Data on elastic constant C33 and maximum zone-centre phonon frequency without LO shift for crystals that contain sulfur

For each of 8 crystals that contain sulfur, the table gives elastic constant C33 and maximum zone-centre phonon frequency without LO shift. The values come from calculations with MACE-MPA-0+D3(BJ), carried out in MACE 0.3.16.

```
crystal    structure  C33 (GPa)  max. phonon at Γ, no LO shift (cm⁻¹)
ZrHfSeS3        P3m1       45.3                                 323.2
Hf2SeS3         P3m1       47.4                                 326.6
Sn3Se2S4        P3m1       34.8                                 336.6
TiSnS4          P3m1       51.9                                 358.0
MgZnCdS3        P3m1      109.7                                 366.0
MgZn3CdS5        R3m      125.5                                 381.3
MgZn4S5          R3m      132.8                                 383.7
Mo4SeS7         P3m1       79.1                                 485.1
```

A higher maximum zone-centre phonon frequency without LO shift mostly goes with a higher elastic constant C33 in this set. The tendency does not hold in every case. Compare Mo4SeS7 and MgZn3CdS5: the former has the higher maximum zone-centre phonon frequency without LO shift (485.1 cm⁻¹ against 381.3 cm⁻¹), but its elastic constant C33 is lower (79.1 GPa against 125.5 GPa). ZrHfSeS3 has the lowest maximum zone-centre phonon frequency without LO shift in the table, at 323.2 cm⁻¹. The highest maximum zone-centre phonon frequency without LO shift, 485.1 cm⁻¹, is found for Mo4SeS7.